Below are 11 crystals that contain molybdenum. For each, the volume per atom and density were calculated with SCAN, using VASP.

| crystal | structure | volume per atom (Å³) | density (g/cm³) |
|---|---|---|---|
| TaMo2N3 | R32 | 10.274 | 11.2 |
| HfMo3N4 | P2/m | 10.331 | 10.5 |
| ZrMo3N4 | P2/m | 10.473 | 8.6 |
| NbMoC2 | Pmm2 | 10.995 | 8.0 |
| TiW2MoSi8 | Cmmm | 13.457 | 7.6 |
| NbW2MoSi8 | Cmmm | 13.591 | 8.0 |
| Nb2MoO8 | Cmm2 | 14.152 | 4.4 |
| Pt2Mo | I4/mmm | 15.063 | 17.9 |
| WMo7 | Im-3m | 15.558 | 11.4 |
| AgMo7 | Im-3m | 15.682 | 10.3 |
| MoSe2 | rutile | 21.269 | 6.6 |

- Of all entries, Pt2Mo has the highest density (17.9 g/cm³). At the other end stands Nb2MoO8, with 4.4 g/cm³.
- For these crystals, the volume per atom and the density appear to be unrelated.
- Recall that density is mean atomic mass divided by volume per atom. When these are given in u and Å³, multiplication by 1.6605 yields g/cm³.
- Of the crystals listed, 3 contain niobium. Their mean density is 6.8 g/cm³. The mean for the remainder is 10.5 g/cm³.